The work function, mean nearest-neighbour distance and surface energy of films with (010) faces that contain nitrogen

The table below lists the work function, mean nearest-neighbour distance and surface energy of 12 films with (010) faces that contain nitrogen, which I calculated with r2SCAN in VASP 6.6.1.

```
crystal         crystal structure    film  work function (eV)  mean nearest-neighbour distance (Å)  surface energy (J/m²)
Ta5NbC3N3(010)               Amm2   4.5 Å                4.49                               2.0056                    3.5
Ta2MoCN2(010)                Amm2  18.2 Å                4.50                               2.0466                    3.5
Ta2NbCN2(010)                Amm2  18.3 Å                4.56                               2.0726                    3.4
ZrTiN2(010)                  C2/m   6.2 Å                3.07                               2.0468                    2.8
ZrHfN2(010)                  C2/m   7.9 Å                4.01                               2.1566                    2.7
Ti3MoN2(010)                 Imm2   4.1 Å                3.30                               2.0118                    1.9
TiMo3N2(010)                 Imm2   4.2 Å                3.94                               2.0806                    1.9
Zr2HfN3(010)                 Immm   9.1 Å                1.94                               2.2049                    1.7
Ti2NbCN2(010)                Imm2   4.3 Å                2.84                               2.0748                    1.6
HfTiN2(010)                  Pmmn   4.4 Å                2.69                               2.1279                    1.6
Zr3HfNbN5(010)               Imm2   6.8 Å                2.23                               2.1906                    1.6
HfTiCrN3(010)                Imm2   8.6 Å                2.77                               2.0885                    1.3
```

As a rough rule, the larger the work function, the higher the surface energy, with some exceptions. I would point to HfTiCrN3(010) and Zr2HfN3(010) as a case that goes against this. Although HfTiCrN3(010) has the larger work function (2.77 eV, compared with 1.94 eV), its surface energy (1.3 J/m²) is lower than that of Zr2HfN3(010) (1.7 J/m²). The 3 crystals that contain tantalum have a mean surface energy of 3.5 J/m², the others one of 1.9 J/m².